Calculated outward shift of the neighbours, maximum shift of a host atom and defect formation energy of point defects in crystals that contain titanium

Here we look at 15 point defects in crystals that contain titanium. Their outward shift of the neighbours, maximum shift of a host atom and defect formation energy, as listed below, are results of calculations with PET-OMat-S, performed in UPET 0.3.1.

| crystal | crystal structure | defect | mean outward shift of neighbours (Å) | max. shift of a host atom (Å) | defect formation energy (eV) |
|---|---|---|---|---|---|
| Hf3TiC4 | Pmmm | Hf vacancy (site 2 of 2), cell of 31 atoms | 0.1 | 0.109 | 8.96 |
| Zr3Ti3SiGe2 | P-62m | Ge vacancy, cell of 26 atoms | 0.0 | 0.110 | 3.85 |
| ZrHfTiN3 | P3m1 | N vacancy (next to 3 Hf and 3 Zr), cell of 23 atoms | 0.0 | 0.032 | 3.51 |
| HfTiN2 | P2/m | N vacancy (site 2 of 4), cell of 23 atoms | 0.1 | 0.103 | 3.19 |
| ZrHfTi2N4 | Pmmm | N vacancy (next to 2 Hf and 4 Ti), cell of 31 atoms | 0.1 | 0.108 | 2.91 |
| Ti2HgC2 | P4mm | C-on-Hg antisite, cell of 40 atoms | −0.4 | 0.432 | 2.52 |
| Ti3Ta3Cu2Ru4 | P-3m1 | Ti vacancy (8-fold site), cell of 35 atoms | 0.0 | 0.109 | 2.29 |
| TiPBr | – | Br vacancy, sheet, cell of 35 atoms | 0.2 | 0.252 | 2.16 |
| Hf2Ti2P3 | R3 | Hf vacancy (next to 6 P and 3 Ti), cell of 27 atoms | 0.0 | 0.142 | 1.90 |
| Ti2AlCu | Pmmm | Cu vacancy, cell of 31 atoms | 0.0 | 0.099 | 1.82 |
| TiTaC2 | P4/mmm | Ta-on-Ti antisite, cell of 32 atoms | 0.0 | 0.017 | 0.58 |
| TiAl3 | C2/m | Al vacancy (next to 12 Al), cell of 23 atoms | 0.0 | 0.106 | 0.54 |
| TiNbMoSi6 | P2 | Mo-on-Ti antisite, cell of 36 atoms | 0.0 | 0.027 | 0.35 |
| TiSi | Cmmm | Ti vacancy, +0.8% biaxial strain in the (010) plane, cell of 31 atoms | −0.1 | 0.180 | 0.35 |
| TiN | I4/mmm | N vacancy, +3.6% biaxial strain in the (001) plane, cell of 31 atoms | 0.1 | 0.126 | −0.81 |

Of the crystals in the table, the C-on-Hg antisite in Ti2HgC2 has the largest maximum shift of a host atom, 0.432 Å, and the Ta-on-Ti antisite in TiTaC2 has the smallest, 0.017 Å. For the crystals listed, maximum shift of a host atom and outward shift of the neighbours appear to be unrelated. All defects in this section are neutral. Their energies are given for atoms exchanged with the pure elements.